### Calculated surface energy, ionisation energy, mean nearest-neighbour distance and electron affinity of films that contain germanium

Using VASP 6.6.1 with LDA, the surface energy, ionisation energy, mean nearest-neighbour distance and electron affinity were computed for 9 films that contain germanium. The table below summarises the results.

```
crystal           crystal structure    film  surface energy (J/m²)  ionisation energy (eV)  mean nearest-neighbour distance (Å)  electron affinity (eV)
HfGeO4(100)                    Cmmm   6.5 Å                  1.009                     8.4                                1.870                    6.56
SiGeSnN4(010)                P2_1/m   7.8 Å                  2.144                     5.9                                1.769                    5.71
SiGeO4(100)                 P-42_1m   8.5 Å                  1.496                     8.7                                1.760                    5.62
Si2GeN4(010)                 P2_1/m   7.4 Å                  2.861                     6.1                                1.699                    5.03
Sc2GeTe2Se2(100)               Imm2   8.3 Å                  0.396                     4.7                                2.639                    4.34
Ge2Sb2Se5(010)                   Cm  11.2 Å                  0.268                     4.7                                2.581                    4.25
Mg2Ge(110)             antifluorite  13.5 Å                  0.888                     4.0                                2.701                    3.67
MgGeN2(100)                  Pna2_1   5.5 Å                  1.821                     5.2                                1.813                    3.66
Mg4SiGe(101)                 P4/mmm  10.9 Å                  0.690                     3.5                                2.683                    3.08
```

On the whole, where the ionisation energy was higher, the electron affinity was larger too. One exception was MgGeN2(100), whose ionisation energy of 5.2 eV was higher than the 4.7 eV of Sc2GeTe2Se2(100), while its electron affinity, 3.66 eV, was smaller than that of Sc2GeTe2Se2(100), 4.34 eV.

The 3 crystals that contain magnesium had a mean electron affinity of 3.47 eV, compared with 5.25 eV for the others. The electron affinity ranged from 3.08 eV for Mg4SiGe(101) to 6.56 eV for HfGeO4(100).